Vanadium-doped crystals and their calculated substitution energy and change in volume per atom

Gathered in the table are 15 vanadium-doped crystals, together with their substitution energy and change in volume per atom as calculated with VASP 6.6.1 using r2SCAN.

\begin{tabular}{lrrrr}
\hline
crystal & crystal structure & defect & substitution energy (eV) & change in volume (\%) \\
\hline
W2MoSi6 & C222 & V-doped, cell of 36 atoms & -0.293 & -0.51 \\
SiC & wurtzite & V-doped, cell of 36 atoms & 2.156 & 1.01 \\
Ti3Cu & Cu3Au type & V-doped, cell of 32 atoms & 0.094 & -0.78 \\
ZrAl & WC type & V-doped, cell of 36 atoms & 0.482 & -1.44 \\
Mg3WN4 & Pmn2\_1 & V-doped, cell of 32 atoms & 1.432 & -0.92 \\
WMoO6 & P4/nmm & V-doped, cell of 32 atoms & 1.050 & -0.72 \\
MgSiN2 & Pna2\_1 & V-doped, cell of 32 atoms & 1.616 & 1.79 \\
ZrHfN2 & P-6m2 & V-doped, cell of 36 atoms & 2.185 & -1.41 \\
HfTiC & Cmmm & V-doped, cell of 24 atoms & 0.369 & -1.07 \\
Mo & bcc & V-doped, cell of 32 atoms & -0.498 & -0.47 \\
ZrHfTiN3 & P3m1 & V-doped, cell of 24 atoms & 1.821 & -1.87 \\
TaNbAl12Mo2 & Pmmm & V-doped, cell of 32 atoms & -0.268 & -0.36 \\
TiCr2 & cubic Laves & V-doped, cell of 24 atoms & 0.296 & -0.88 \\
TaSiC2 & P3m1 & V-doped, cell of 36 atoms & -0.125 & -1.24 \\
Ta2NbN3 & R32 & V-doped, cell of 24 atoms & 0.242 & -1.49 \\
\hline
\end{tabular}

Of the crystals in the table, V-doped MgSiN2 has the largest change in volume per atom, at 1.79 %, while V-doped ZrHfTiN3 has the smallest, at -1.87 %. The changes in volume per atom do not follow the substitution energies in any recognisable way across these crystals.

Averaged over the 4 crystals that contain silicon, the change in volume per atom is 0.26 %, while the other crystals average -1.04 %. With almost matching substitution energies of 2.156 eV and 2.185 eV, V-doped SiC and V-doped ZrHfN2 nonetheless differ distinctly in change in volume per atom (1.01 % versus -1.41 %).